# Crystals of two elements: volume per atom and density

None of the values below were measured. The volume per atom and density of these 12 crystals of two elements were calculated with PBE+TS in VASP. The mean atomic mass is not a result of the calculations. It follows directly from the chemical formula.

| crystal | structure | volume per atom (Å³) | mean atomic mass (u) | density (g/cm³) |
|---|---|---|---|---|
| FeO | rock salt | 9.7 | 36 | 6.1 |
| ScGa3 | Cu3Au type | 15.6 | 64 | 6.8 |
| ScF3 | ReO3 type | 16.7 | 25 | 2.5 |
| GeH | P-3m1 | 17.7 | 37 | 3.5 |
| ZnS | wurtzite | 20.0 | 49 | 4.0 |
| GaP | wurtzite | 20.6 | 50 | 4.1 |
| TaSe2 | CdI2 type | 21.2 | 113 | 8.8 |
| HfS2 | CdI2 type | 21.7 | 81 | 6.2 |
| CaCl2 | rutile | 27.6 | 37 | 2.2 |
| InAs | zinc blende | 28.6 | 95 | 5.5 |
| YSb | rock salt | 29.1 | 105 | 6.0 |
| BaS | rock salt | 33.8 | 85 | 4.2 |

As a rule, mean atomic mass and volume per atom rise together in this table. Not every pair fits. With a mean atomic mass of 64 u, ScGa3 is ahead of CaCl2 at 37 u, but its volume per atom of 15.6 Å³ is smaller than the 27.6 Å³ of CaCl2. BaS tops the list for volume per atom with 33.8 Å³, while FeO comes last with 9.7 Å³.